The table lists formation energy and density of states near the Fermi level for 7 crystals that contain lead, calculated with r2SCAN in GPAW. The mean atomic mass column comes from the formula, not from the calculations.

```json
[
  {"crystal": "GePb4C3", "structure": "Amm2", "mean atomic mass (u)": 117.2, "formation energy (eV/atom)": 1.21, "DOS within 0.2 eV of the Fermi level (states/eV per atom)": 0.16},
  {"crystal": "SiPb2", "structure": "Imm2", "mean atomic mass (u)": 147.5, "formation energy (eV/atom)": 0.32, "DOS within 0.2 eV of the Fermi level (states/eV per atom)": 0.16},
  {"crystal": "Mg5Pb", "structure": "R32", "mean atomic mass (u)": 54.8, "formation energy (eV/atom)": -0.03, "DOS within 0.2 eV of the Fermi level (states/eV per atom)": 0.40},
  {"crystal": "Zn2Pb2As3P", "structure": "C2", "mean atomic mass (u)": 100.1, "formation energy (eV/atom)": -0.13, "DOS within 0.2 eV of the Fermi level (states/eV per atom)": 0.02},
  {"crystal": "BaPbO3", "structure": "cubic perovskite", "mean atomic mass (u)": 78.5, "formation energy (eV/atom)": -1.91, "DOS within 0.2 eV of the Fermi level (states/eV per atom)": 0.19},
  {"crystal": "K2PbClF6", "structure": "Fm-3m", "mean atomic mass (u)": 43.5, "formation energy (eV/atom)": -2.06, "DOS within 0.2 eV of the Fermi level (states/eV per atom)": 0.86},
  {"crystal": "TiNbPb2O6", "structure": "P4/mmm", "mean atomic mass (u)": 65.1, "formation energy (eV/atom)": -2.36, "DOS within 0.2 eV of the Fermi level (states/eV per atom)": 0.24}
]
```

GePb4C3 has the highest formation energy at 1.21 eV/atom. TiNbPb2O6 has the lowest formation energy at −2.36 eV/atom. On the whole, mean atomic mass follows formation energy: the higher the formation energy, the higher the mean atomic mass, with exceptions. One exception: the formation energy of Mg5Pb is higher than that of BaPbO3, −0.03 eV/atom against −1.91 eV/atom, yet its mean atomic mass, 54.8 u, is lower than 78.5 u.